Table of band gaps for crystals of space group P-43m

For 7 crystals of space group P-43m, the table reports the band gaps as calculated with HSE03 in VASP. The geometries rest on a prior relaxation with r2SCAN, a different method from the one used for the values. The formula of each crystal fixes its mean atomic mass, so this column is not a calculated result.

```
crystal    mean atomic mass (u)  band gap (eV)
MnBe3Se4                   49.7          2.528
GaAl3As4                   56.3          1.743
Mn3BeSe4                   61.2          1.906
Na3Ag5Se4                  77.0          0.472
Na5Ag3Se4                  62.9          1.359
Ga3AlAs4                   67.0          1.517
Si5Sn3                     62.1          0.875
```

In most pairs of crystals, the one with the higher mean atomic mass has the smaller band gap. Compared with Si5Sn3, Ga3AlAs4 has a higher mean atomic mass (67.0 u against 62.1 u) and still a band gap that is larger (1.517 eV against 0.875 eV).

A similar mean atomic mass does not mean a similar band gap: Mn3BeSe4 has 61.2 u and 1.906 eV, Si5Sn3 has 62.1 u and 0.875 eV. The table places MnBe3Se4 at the top in band gap with 2.528 eV and Na3Ag5Se4 at the bottom with 0.472 eV.